## Table of energy above the bulk, net spin moment per atom and work function, sheets that contain vanadium

The table lists 10 sheets that contain vanadium with their energy above the bulk, net spin moment per atom and work function, calculated with PBE+D3(BJ) in GPAW 26.7.0.

| crystal | form | energy above the bulk (J/m²) | net moment per atom (μB) | work function (eV) |
|---|---|---|---|---|
| TiVS4 | 2 layers | 0.61 | 0.08 | 5.638 |
| VPt2Se6 | single layer | 0.68 | 0.12 | 5.171 |
| VSe2 | 3 layers | 0.62 | 0.14 | 5.012 |
| VSnSe2S2 | single layer | 0.43 | 0.15 | 5.569 |
| HfVS4 | 2 layers | 0.52 | 0.17 | 5.862 |
| ZrHfVTe6 | 2 layers | 0.58 | 0.17 | 4.882 |
| VCrS4 | 2 layers | 0.57 | 0.27 | 5.561 |
| NbVS4 | 2 layers | 0.58 | 0.27 | 5.994 |
| VCl3 | single layer | 0.23 | 0.50 | 5.863 |
| VMn3O8 | 2 layers | 0.31 | 0.83 | 6.563 |

As a rule, the energy above the bulk falls as the net spin moment per atom rises in this table. Against the tendency, the energy above the bulk of NbVS4 is higher than that of VSnSe2S2 (0.58 J/m² against 0.43 J/m²), although NbVS4 has the larger net spin moment per atom (0.27 μB against 0.15 μB).